Computed transverse speed of sound, volume per atom, elastic constant C12 and longitudinal speed of sound for crystals of space group P4/nmm

Calculated with PBEsol in VASP, the transverse speed of sound, volume per atom, elastic constant C12 and longitudinal speed of sound of 8 crystals of space group P4/nmm are collected in the table below.

| crystal | transverse speed of sound (km/s) | volume per atom (Å³) | C12 (GPa) | longitudinal speed of sound (km/s) |
|---|---|---|---|---|
| CsZnBi | 1.2 | 34.55 | 7.86 | 2.086 |
| LiBeP | 4.7 | 12.75 | 7.33 | 7.845 |
| RbCdSb | 1.5 | 33.15 | 11.78 | 2.703 |
| LiBeAs | 3.2 | 14.17 | 5.99 | 5.455 |
| HfTiC2 | 4.5 | 11.15 | 154.12 | 7.345 |
| MgCuP | 3.3 | 14.79 | 33.70 | 6.075 |
| LiBeSb | 2.3 | 17.57 | 7.76 | 4.109 |
| ThSeO | 2.6 | 18.64 | 89.39 | 4.771 |

Of all entries, LiBeP shows the highest transverse speed of sound and CsZnBi the lowest, with 4.7 km/s and 1.2 km/s respectively. If the table is ordered by longitudinal speed of sound, it is also ordered by transverse speed of sound. Along the series LiBeP 4.7 km/s, LiBeAs 3.2 km/s, LiBeSb 2.3 km/s, where one element moves down its group, the transverse speed of sound falls at each step.